Band gaps of crystals of space group C2/m

I calculated the band gaps of 9 crystals of space group C2/m with PBE+D3(BJ) in CP2K 2026.2, and the table below lists the results. Geometries: relaxed earlier with PBEsol, then kept fixed for these calculations. Unlike the other columns, the mean atomic mass is not computed but read off the formula.

| crystal | mean atomic mass (u) | band gap (eV) |
|---|---|---|
| Al5Cu3Ag2 | 54.13 | 0.00 |
| Al2O3 | 20.39 | 4.66 |
| Mg2ZnCdO4 | 36.30 | 1.87 |
| LiCu7O4 | 42.98 | 0.91 |
| Mg3ZnO4 | 25.29 | 3.24 |
| Mg3CuO4 | 25.06 | 1.22 |
| TlCu7O4 | 59.43 | 0.49 |
| In2Si2O7 | 36.16 | 2.89 |
| Al3Cu2 | 41.61 | 0.00 |

Averaged over the 5 crystals that contain copper, the band gap is 0.52 eV. For the rest it is 3.17 eV. I see a tendency for the mean atomic mass to be lower where the band gap is larger. I note In2Si2O7 as an exception. Against Mg3CuO4, it has the larger band gap (2.89 eV against 1.22 eV), while its mean atomic mass is higher (36.16 u against 25.06 u).

Measured band gaps are usually larger than what PBE+D3(BJ) gives.